# Minimum direct gaps of crystals that contain sulfur: calculated values

This exercise uses calculated data for 14 crystals that contain sulfur. The table gives minimum direct gaps, obtained with PBEsol in FLEUR. The geometries used here come from an earlier relaxation with PBE+D3(BJ). One column is not a calculated result. The mean atomic mass follows from the formula of each crystal.

| crystal | structure | mean atomic mass (u) | minimum direct gap (eV) |
|---|---|---|---|
| SnS2 | CdI2 type | 60.9 | 1.602 |
| PtSnSe2S2 | Pm | 89.3 | 0.540 |
| MoSeS | Cm | 69.0 | 1.130 |
| GaInS2 | P-6m2 | 62.2 | 0.927 |
| ZrS2 | CdI2 type | 51.8 | 1.351 |
| MoSeS | P6_3mc | 69.0 | 1.594 |
| WSeS | P6_3mc | 98.3 | 1.711 |
| Sc2Zn2S5 | P-3m1 | 42.3 | 1.642 |
| GeS2 | P4_2/nmc | 45.6 | 1.167 |
| WMo3S8 | P-6m2 | 60.7 | 1.583 |
| SnS2 | P6_3mc | 60.9 | 1.338 |
| HfS2 | CdI2 type | 80.9 | 1.698 |
| WMoS4 | P-6m2 | 68.0 | 1.549 |
| MoS2 | P6_3/mmc | 53.4 | 1.700 |

Plotting the minimum direct gap against the mean atomic mass would give a scattered picture. In this table the two show no clear connection. Of all the crystals, WSeS has the largest minimum direct gap, with 1.711 eV. At the other end stands PtSnSe2S2, with 0.540 eV.